**Progress table: density of states near the Fermi level and Fermi velocity of crystals that contain iridium**

In this round I calculated density of states near the Fermi level and Fermi velocity for 13 crystals that contain iridium using GPAW 26.7.0 with WC, and I list the values here. Before these calculations, the structures had been relaxed with PBEsol. Mean atomic masses follow from the formulas alone. They are not output of the calculations.

| crystal | DOS within 0.2 eV of the Fermi level (states/eV per atom) | mean Fermi velocity (×10⁵ m/s) | mean atomic mass (u) |
|---|---|---|---|
| AlFeNiIr (Pmmm) | 0.86 | 2.8 | 83.44 |
| IrSi (CsCl type) | 1.13 | 3.5 | 110.15 |
| Co3Ir (P-6m2) | 1.27 | 2.6 | 92.25 |
| TaRhIr2 (P4/mmm) | 0.40 | 6.0 | 167.07 |
| Co3Ir (Pmm2) | 1.20 | 2.6 | 92.25 |
| CuIr (WC type) | 1.17 | 3.1 | 127.88 |
| Cu3Ir (Pmm2) | 0.68 | 3.9 | 95.71 |
| IrSi (zinc blende) | 0.37 | 8.4 | 110.15 |
| AlNiCuIr (Pmmm) | 0.43 | 3.8 | 85.36 |
| MnAlNiIr (Pmmm) | 0.43 | 4.2 | 83.21 |
| IrSi (wurtzite) | 0.51 | 5.9 | 110.15 |
| MnIrSb (half-Heusler) | 0.42 | 4.3 | 122.97 |
| AlCoNiIr (Pmmm) | 1.24 | 2.5 | 84.21 |

As far as I can see, the density of states near the Fermi level tends to run against the Fermi velocity: where the Fermi velocity is higher, the density of states near the Fermi level is usually lower. The trend does not hold for IrSi (wurtzite) and AlNiCuIr. Although the Fermi velocity of IrSi (wurtzite) is higher (5.9 ×10⁵ m/s compared with 3.8 ×10⁵ m/s), its density of states near the Fermi level of 0.51 states/eV per atom is higher than the 0.43 states/eV per atom of AlNiCuIr. For the 3 entries that contain cobalt, I get a mean density of states near the Fermi level of 1.24 states/eV per atom. The other crystals give a mean of 0.64 states/eV per atom. Co3Ir (P-6m2) comes out with the highest density of states near the Fermi level in the table, 1.27 states/eV per atom, while the lowest density of states near the Fermi level, 0.37 states/eV per atom, belongs to IrSi (zinc blende).